**Computed values for crystals that contain iridium: density of states near the Fermi level, net spin moment per atom and degree of spin polarisation near the Fermi level**

Below, 16 crystals that contain iridium are compared by their density of states near the Fermi level, net spin moment per atom and degree of spin polarisation near the Fermi level, each calculated with PBEsol as implemented in VASP 6.6.1.

| crystal | DOS within 0.2 eV of the Fermi level (states/eV per atom) | net moment per atom (μB) | degree of spin polarisation (%) |
|---|---|---|---|
| NdIrO3 (cubic perovskite) | 1.53 | 0.636 | 73.95 |
| Co7Ir (Fmmm) | 1.43 | 1.435 | 38.47 |
| Co3Ir (Cmmm) | 1.39 | 1.189 | 29.24 |
| Co3Ni2IrRu2 (Pmmm) | 1.23 | 0.692 | 10.84 |
| Co3IrRu2 (P-3m1) | 1.13 | 0.761 | 33.27 |
| FeCoPdIr (Pmmm) | 1.13 | 1.196 | 6.67 |
| Co2Ir2Ru (I4/mmm) | 1.11 | 0.629 | 17.76 |
| Co6NiIr (P-6m2) | 0.98 | 1.303 | 17.33 |
| Fe2Ni2Pt3Ir (Pmmm) | 0.91 | 1.173 | 18.23 |
| LiIrF6 (R-3) | 0.79 | 0.250 | 99.96 |
| Ti4FeCuIr2 (R-3m) | 0.76 | 0.066 | 31.14 |
| TiIrO3 (R3c) | 0.75 | 0.173 | 35.49 |
| Mn2CoIrGe2 (P-6m2) | 0.72 | 0.989 | 4.91 |
| SrCa2IrO6 (Fm-3m) | 0.54 | 0.161 | 8.63 |
| Al4Co2NiIr (Pmmm) | 0.46 | 0.063 | 9.63 |
| Ga3Co2Ir (P4/mmm) | 0.43 | 0.094 | 23.79 |

The density of states near the Fermi level spans from 0.43 states/eV per atom for Ga3Co2Ir up to 1.53 states/eV per atom for NdIrO3. The density of states near the Fermi level and the net spin moment per atom tend to rise together, with a higher density of states near the Fermi level generally accompanied by a larger net spin moment per atom.

Still, there are departures from the trend, such as NdIrO3 and Co6NiIr. Here NdIrO3 has the higher density of states near the Fermi level, at 1.53 states/eV per atom against 0.98 states/eV per atom, while its net spin moment per atom is smaller, at 0.636 μB against 1.303 μB. Compare FeCoPdIr (density of states near the Fermi level 1.13 states/eV per atom, net spin moment per atom 1.196 μB) with Co2Ir2Ru (density of states near the Fermi level 1.11 states/eV per atom, net spin moment per atom 0.629 μB): nearly equal in density of states near the Fermi level, yet clearly apart in net spin moment per atom.